**Volume per atom and maximum atomic spin moment of crystals of space group R-3m**

For 14 crystals of space group R-3m, the volume per atom and maximum atomic spin moment below were calculated with WC using SIESTA. Mean atomic mass is derived from composition and is not a calculated result.

| crystal | volume per atom (Å³) | mean atomic mass (u) | max. spin moment of an atom (μB) |
|---|---|---|---|
| NiCu2Ag | 12.531 | 73.41 | 0.000 |
| Co3Ge2S2 | 13.419 | 55.17 | 0.113 |
| AlCo | 12.014 | 42.96 | 0.670 |
| NiAuO2 | 11.261 | 71.92 | 0.723 |
| NiRh | 12.294 | 80.80 | 0.744 |
| NiCuO2 | 10.142 | 38.56 | 0.785 |
| NiPd | 12.797 | 82.56 | 0.812 |
| CoCu | 10.955 | 61.24 | 1.589 |
| CoNi | 10.417 | 58.81 | 1.628 |
| SrMn4O8 | 12.423 | 33.49 | 2.348 |
| Fe3Ni2 | 11.140 | 56.98 | 2.727 |
| CuCrO2 | 10.744 | 36.88 | 2.797 |
| MnFeCo3Ni3 | 10.659 | 57.96 | 2.820 |
| MnS | 16.218 | 43.50 | 4.102 |

Across these crystals, maximum atomic spin moment and volume per atom vary without a clear connection. MnS has the largest volume per atom in the table (16.218 Å³), NiCuO2 the smallest volume per atom (10.142 Å³). Of the crystals, 3 contain manganese. Their mean volume per atom is 13.100 Å³, against 11.610 Å³ for the rest.